Minimum direct gap and formation energy across a set of crystals of space group Imm2 that contain oxygen

Calculated with PBEsol in Quantum ESPRESSO, the minimum direct gap and formation energy of 14 crystals of space group Imm2 that contain oxygen are collected in the table below. The mean atomic mass is not a calculated result but follows from the formula.

```
crystal	minimum direct gap (eV)	mean atomic mass (u)	formation energy (eV/atom)
HfTiPb2O6	2.763	74	-2.490
Zn3Pb5O8	1.668	85	-1.109
AlInCu2O4	1.101	42	-1.594
SiGe2SnO8	1.714	35	-1.923
Mg2Sn3O5	1.834	48	-1.728
Mg4Cd3O7	1.171	39	-1.936
Si2SnPbO8	1.235	43	-1.897
Hf2SiSnO8	2.522	53	-2.799
CaHfAl2O6	4.220	37	-3.215
Hf2SiPbO8	1.022	60	-2.564
Si2GeSnO8	2.597	31	-2.181
Sr6GeCO2	0.740	64	-1.108
CrW2TeO12	0.467	46	-1.600
Hf2SiGeO8	2.425	49	-2.819
```

At 4.220 eV, the minimum direct gap of CaHfAl2O6 is the largest in the set. That of CrW2TeO12, 0.467 eV, is the smallest. Where the minimum direct gap is larger, the formation energy is usually lower. The tendency does not hold for Mg2Sn3O5 and Hf2SiPbO8. Of the two, Mg2Sn3O5 has the larger minimum direct gap (1.834 eV against 1.022 eV), while its formation energy is higher: −1.728 eV/atom against −2.564 eV/atom. For Hf2SiGeO8 2.425 eV, Hf2SiSnO8 2.522 eV, Hf2SiPbO8 1.022 eV, which differ only in one element taken further down its group, the minimum direct gap shows no steady trend. The 5 crystals that contain hafnium have a mean minimum direct gap of 2.590 eV, the others one of 1.392 eV.